Sheets that contain bromine: band gap, mean nearest-neighbour distance and net spin moment per atom

This entry records calculated band gap, mean nearest-neighbour distance and net spin moment per atom for 10 sheets that contain bromine. All values were obtained with PBE as implemented in GPAW.

```
crystal     band gap (eV)  mean nearest-neighbour distance (Å)  net moment per atom (μB)
Cr2Br3Cl3           1.605                                2.423                      0.75
Cr2IBr3Cl2          1.459                                2.468                      0.75
Cr2I3Br3            1.337                                2.611                      0.75
VIBrO               0.748                                2.152                      0.25
VBrN                0.000                                2.178                      0.33
V2BrClO2            0.000                                2.130                      0.67
ZrTiBi2Br2          0.000                                2.760                      0.07
VBr3                0.000                                2.546                      0.50
CdCuBr4             0.000                                2.603                      0.17
FeBr2               0.000                                2.627                      1.33
```

The table does not suggest any clear connection between the band gap and the mean nearest-neighbour distance.